# Results for crystals of three elements: volume per atom and density

Each row of the table is one of 13 crystals of three elements, with its volume per atom and density as obtained from rev-vdW-DF2 calculations in Quantum ESPRESSO.

| crystal | volume per atom (Å³) | density (g/cm³) |
|---|---|---|
| BaGeBr4 (P4/nmm) | 31.588 | 4.6 |
| ZrTi2S6 (P-3m1) | 20.071 | 3.5 |
| Ge3SnSe4 (Pm) | 24.555 | 5.5 |
| CdHgS2 (P-6m2) | 28.660 | 5.5 |
| GePb3C2 (P3m1) | 23.114 | 8.6 |
| SnPbF4 (P4/nmm) | 16.406 | 6.8 |
| FePTe3 (R-3) | 23.366 | 6.7 |
| MoTeSe (P6_3mc) | 22.927 | 7.3 |
| P4IN (P3m1) | 20.197 | 3.6 |
| BiBrO (P4/nmm) | 21.336 | 7.9 |
| NbWS4 (Pmma) | 18.686 | 6.0 |
| CdGeTe2 (I4/mcm) | 28.020 | 6.5 |
| AlBN2 (Cmm2) | 11.797 | 2.3 |

Knowing the density of a crystal in this set says little about its volume per atom. The relation used here is that density equals the mean atomic mass divided by the volume per atom. When mass is given in u and volume in Å³, a factor of 1.6605 converts this to g/cm³.